For 13 crystals of four elements, I calculated the density, volume per atom and formation energy with r2SCAN-L in VASP 6.6.1, and the results are in the table below. Keep in mind that the mean atomic mass comes from the formula, not from the calculations.

| crystal | structure | density (g/cm³) | volume per atom (Å³) | mean atomic mass (u) | formation energy (eV/atom) |
|---|---|---|---|---|---|
| CdAg2GeTe4 | I-42m | 5.79 | 32.646 | 113.90 | −0.192 |
| CdCu2GeTe4 | I-42m | 5.89 | 28.992 | 102.82 | −0.214 |
| GaIn4B3Sb8 | P3m1 | 5.75 | 27.729 | 95.97 | 0.231 |
| AlGaInSb3 | I4mm | 5.85 | 27.277 | 96.13 | 0.004 |
| In2CuAsSe2 | I-4m2 | 5.56 | 26.195 | 87.67 | −0.447 |
| AlGaInAs3 | I4mm | 5.54 | 21.776 | 72.72 | −0.146 |
| AlGaInP3 | I4mm | 4.36 | 19.332 | 50.74 | −0.173 |
| SrCaNi8Sn4 | I422 | 7.55 | 16.843 | 76.58 | −0.307 |
| NiCuPdSn | Pmmm | 9.96 | 14.485 | 86.84 | −0.177 |
| HfTa2SiC4 | P3m1 | 9.41 | 13.603 | 77.06 | −0.127 |
| Al3NiPtRu | P4mm | 9.10 | 13.249 | 72.63 | −0.792 |
| WMoSi2C4 | P3m1 | 6.90 | 11.545 | 48.00 | 0.137 |
| Zr3TiNb2N6 | C2/m | 7.26 | 11.280 | 49.28 | −1.599 |

Of all the crystals here, CdAg2GeTe4 has the largest volume per atom (32.646 Å³) and Zr3TiNb2N6 the smallest (11.280 Å³). Crystals with a larger volume per atom mostly have a higher mean atomic mass as well, though not in every case. AlGaInAs3 and NiCuPdSn go the other way. The volume per atom is 21.776 Å³ for AlGaInAs3 and 14.485 Å³ for NiCuPdSn, so larger for AlGaInAs3, but the mean atomic mass of AlGaInAs3 is lower, 72.72 u against 86.84 u.